The table lists the maximum zone-centre phonon frequency without LO shift and Fermi velocity of 9 crystals of two elements, calculated with WC in SIESTA 5.4.2. No calculation is involved in the mean atomic mass, which is determined by the formula.

| crystal | structure | max. phonon at Γ, no LO shift (cm⁻¹) | mean atomic mass (u) | mean Fermi velocity (×10⁵ m/s) |
|---|---|---|---|---|
| TiH | P4_2/mmc | 1463.32 | 24 | 2.5 |
| ReO3 | ReO3 type | 737.70 | 59 | 8.8 |
| TaC | rock salt | 558.32 | 96 | 9.7 |
| Ni3Ge | Cu3Au type | 270.54 | 62 | 1.6 |
| ScSe | rock salt | 239.42 | 62 | 6.5 |
| SnPb | Pmma | 167.43 | 163 | 6.4 |
| LaAu | Cmcm | 132.50 | 168 | 4.4 |
| YAg | CsCl type | 131.80 | 98 | 5.6 |
| InSn | NiAs type | 123.96 | 117 | 10.4 |

Of the crystals listed, TiH has the highest maximum zone-centre phonon frequency without LO shift (1463.32 cm⁻¹) and InSn the lowest maximum zone-centre phonon frequency without LO shift (123.96 cm⁻¹). In most cases, a higher maximum zone-centre phonon frequency without LO shift goes with a lower mean atomic mass. The tendency does not hold for SnPb and YAg. The maximum zone-centre phonon frequency without LO shift of SnPb is higher, 167.43 cm⁻¹ against 131.80 cm⁻¹, but its mean atomic mass, 163 u, is higher than that of YAg, 98 u. Likewise, LaAu has a higher maximum zone-centre phonon frequency without LO shift than InSn (132.50 cm⁻¹ and 123.96 cm⁻¹, respectively), while the mean atomic mass of LaAu (168 u) is higher than that of InSn (117 u). LaAu and YAg match closely in maximum zone-centre phonon frequency without LO shift (132.50 cm⁻¹, 131.80 cm⁻¹) but not in mean atomic mass (168 u, 98 u).